Computed substitution energy, change in volume per atom and distance to the site's neighbours of copper-doped crystals

For 13 copper-doped crystals, we calculated substitution energy, change in volume per atom and distance to the site's neighbours with MACE-MPA-0 as implemented in MACE, and the results are collected below.

```
crystal     crystal structure                                                              defect  substitution energy (eV)  change in volume (%)  mean distance to neighbours (Å)
CdAs2                  I4_122                                          Cu-doped, cell of 24 atoms                     0.716                  -2.6                           2.5341
BeCdGe2P4                 I-4                                          Cu-doped, cell of 40 atoms                    -0.166                  -2.3                           2.2923
Pd2Pt                   P-3m1                                          Cu-doped, cell of 27 atoms                    -0.155                  -0.9                           2.7645
La2AgAuSb4              P-4m2                                          Cu-doped, cell of 32 atoms                     0.183                  -0.7                           3.1629
PdPtSi           half-Heusler                                          Cu-doped, cell of 24 atoms                     0.928                  -0.5                           2.4657
YZn                 CsCl type                                          Cu-doped, cell of 32 atoms                     0.264                  -0.4                           3.0591
MgZnO2                   R-3m  Cu-doped, +1% biaxial strain in the (0001) plane, cell of 28 atoms                     2.105                  -0.3                           2.1794
Zn2CdO3                  Imm2                                          Cu-doped, cell of 30 atoms                     2.318                  -0.2                           2.0105
Mg3ZnO4                  C2/m                                          Cu-doped, cell of 32 atoms                     2.046                   0.0                           2.1627
Ni                        fcc                                          Cu-doped, cell of 27 atoms                     0.189                   0.3                           2.5031
Co3NiSi4                   R3                                          Cu-doped, cell of 32 atoms                     1.455                   0.5                           2.5530
Mg4SiGeO8                Ima2                                          Cu-doped, cell of 28 atoms                     4.929                   0.5                           2.1291
CoSi                    P2_13                                          Cu-doped, cell of 32 atoms                     1.637                   0.7                           2.5533
```

The substitution energy runs from -0.166 eV for Cu-doped BeCdGe2P4 up to 4.929 eV for Cu-doped Mg4SiGeO8. As a rule, crystals with a higher substitution energy here have a smaller distance to the site's neighbours, though not every pair follows it. The tendency does not hold for Cu-doped CoSi compared with Cu-doped BeCdGe2P4. Although the substitution energy of Cu-doped CoSi is higher, at 1.637 eV against -0.166 eV, its distance to the site's neighbours of 2.5533 Å is larger than the 2.2923 Å of Cu-doped BeCdGe2P4. All defects here are neutral. Their energies refer to atoms exchanged with the pure elements.